Computed maximum gap near the Fermi level and defect formation energy across sulfur vacancies

Below are 14 sulfur vacancies. For each, the table gives maximum gap near the Fermi level and defect formation energy, calculated with PBEsol in VASP.

| crystal | crystal structure | defect | max. gap near the Fermi level (eV) | defect formation energy (eV) |
|---|---|---|---|---|
| CdHgSeS | R3m | S vacancy, −3% biaxial strain in the (0001) plane, cell of 27 atoms | 0.735 | 1.52 |
| Zr2SN2 | P6_3/mmc | S vacancy, cell of 39 atoms | 0.543 | 3.69 |
| LiGaS2 | Pmn2_1 | S vacancy (next to 3 Ga and 1 Li), cell of 31 atoms | 1.575 | 2.93 |
| MgZnCd4S6 | P3m1 | S vacancy (site 2 of 6), cell of 35 atoms | 1.585 | 2.52 |
| BaNa2S2 | P-3m1 | S vacancy, cell of 29 atoms | 1.816 | 4.31 |
| SbAsTe2S | – | S vacancy, sheet, cell of 34 atoms | 0.467 | 1.16 |
| W4SeS7 | – | S vacancy (site 3 of 3), sheet, cell of 35 atoms | 1.383 | 3.15 |
| ZnS | I-4m2 | S vacancy, −1% biaxial strain in the (001) plane, cell of 31 atoms | 2.258 | 3.64 |
| Zn6TeSeS4 | P3m1 | S vacancy (site 2 of 4), cell of 35 atoms | 0.247 | 3.69 |
| ZnCd6S7 | R3 | S vacancy (site 1 of 3), cell of 27 atoms | 1.773 | 2.55 |
| AlGaS3 | R3c | S vacancy, cell of 39 atoms | 1.550 | 2.55 |
| GaInS2 | Pmn2_1 | S vacancy (next to 1 Ga and 2 In), cell of 31 atoms | 0.680 | 2.21 |
| Na3AuS2 | R-3c | S vacancy, cell of 23 atoms | 2.186 | 2.82 |
| Mg3Zn2S5 | I4/mmm | S vacancy (next to 4 Mg and 2 Zn), cell of 49 atoms | 0.483 | 2.87 |

No clear link between maximum gap near the Fermi level and defect formation energy appears here. Maximum gap near the Fermi level spans from 0.247 eV for the S vacancy in Zn6TeSeS4 to 2.258 eV for the S vacancy in ZnS. So the S vacancy in ZnS has the largest maximum gap near the Fermi level and the S vacancy in Zn6TeSeS4 the smallest maximum gap near the Fermi level.